### Computed density and mean nearest-neighbour distance for a set of crystals that contain tin

For 16 crystals that contain tin, the density and mean nearest-neighbour distance were determined by calculation. The method was PBE+rVV10L and the code was VASP 6.6.1. The mean atomic mass is not a calculated quantity but follows directly from the chemical formula.

| crystal | structure | mean atomic mass (u) | density (g/cm³) | mean nearest-neighbour distance (Å) |
|---|---|---|---|---|
| AuSn3 | Cu3Au type | 138.3 | 9.4 | 3.2612 |
| SnBiSbTe4 | R3m | 137.1 | 6.8 | 3.0990 |
| SnSb | rock salt | 120.2 | 6.9 | 3.0768 |
| SnPb4SeS4 | R3m | 115.5 | 7.2 | 2.9662 |
| MoSnTe2Se2 | P-6m2 | 104.6 | 6.9 | 2.9152 |
| PtSnTe4 | P3m1 | 137.4 | 8.0 | 2.8532 |
| HfSnSe4 | P4/mmm | 102.2 | 6.9 | 2.8322 |
| CdSnSb2 | P3m1 | 118.7 | 5.5 | 2.8197 |
| Ge4SnPb3 | P-43m | 128.9 | 6.6 | 2.7325 |
| Sn2SeS | P2_1/m | 87.1 | 5.6 | 2.6998 |
| SnS2 | P6_3/mmc | 60.9 | 4.4 | 2.6348 |
| V3Ge4Sn | P-43m | 70.3 | 4.8 | 2.4827 |
| SnO | P4/nmm | 67.4 | 6.3 | 2.2483 |
| BaSnO3 | Imma | 60.8 | 7.0 | 2.2260 |
| TiSnPb2O6 | P4/mmm | 67.7 | 8.6 | 2.1458 |
| HfSnO4 | P-4m2 | 60.2 | 8.7 | 2.0498 |

Of the crystals considered, AuSn3 has the largest mean nearest-neighbour distance, at 3.2612 Å, whereas HfSnO4 has the smallest, at 2.0498 Å. On the whole, the data show a positive tendency, with a larger mean nearest-neighbour distance mostly found alongside a higher mean atomic mass.

One exception is Ge4SnPb3 relative to MoSnTe2Se2. The mean atomic mass is 128.9 u for Ge4SnPb3 and 104.6 u for MoSnTe2Se2, but the mean nearest-neighbour distance of Ge4SnPb3, 2.7325 Å, is smaller than the 2.9152 Å of MoSnTe2Se2. A second counter-example is provided by PtSnTe4 and SnSb, where PtSnTe4 has the higher mean atomic mass (137.4 u and 120.2 u, respectively) but its mean nearest-neighbour distance is smaller (2.8532 Å and 3.0768 Å, respectively). The mean atomic mass of SnS2 (60.9 u) is very close to that of HfSnO4 (60.2 u), whereas their mean nearest-neighbour distances are distinctly different, at 2.6348 Å and 2.0498 Å respectively.